**Computed work function and density of states near the Fermi level of films that contain platinum**

All values in the table come from PBE calculations in CP2K, and they cover the work function and density of states near the Fermi level of 13 films that contain platinum. Before these calculations, I relaxed the structures with PBEsol.

\begin{tabular}{lrrrr}
\hline
crystal & crystal structure & film & work function (eV) & DOS within 0.2 eV of the Fermi level (states/eV per atom) \\
\hline
MnPtSb(110) & half-Heusler & 8.7 Å & 4.421 & 0.36 \\
TiPt3(111) & – & 9 Å, Pt at the surface & 5.311 & 0.49 \\
CoPtSi4(11-20) & R-3m & 7.7 Å & 5.122 & 0.43 \\
PtIrSi2(010) & P2\_1/m & 3.5 Å & 4.674 & 0.49 \\
Ga2Pt(110) & antifluorite & 6.3 Å & 4.516 & 0.63 \\
Pt2Bi3Sb(0001) & R-3 & 11.9 Å & 4.082 & 0.60 \\
PtPb4(101) & P4/nbm & 8.9 Å & 3.837 & 0.52 \\
CrPtSb2(10-10) & P-3m1 & 14.3 Å & 4.650 & 0.46 \\
NiPtGe(100) & Pmmn & 5.6 Å & 4.903 & 0.58 \\
CuPtO2(110) & Pmna & 8.2 Å & 5.081 & 0.63 \\
MgScPt2(111) & – & 8 Å, Pt at the surface & 3.735 & 0.80 \\
Al2NiPt(100) & P2\_1 & 9.5 Å & 4.627 & 0.38 \\
CoPtSiGe(001) & P2\_1 & 5.5 Å & 5.209 & 0.59 \\
\hline
\end{tabular}

In terms of density of states near the Fermi level, the range runs from 0.36 states/eV per atom for MnPtSb(110) up to 0.80 states/eV per atom for MgScPt2(111). I can't see any clear relation between the density of states near the Fermi level and the work function in this table. Although Pt2Bi3Sb(0001) and CoPtSiGe(001) are nearly matched in density of states near the Fermi level (0.60 states/eV per atom and 0.59 states/eV per atom), their work function is quite different, 4.082 eV for Pt2Bi3Sb(0001) and 5.209 eV for CoPtSiGe(001).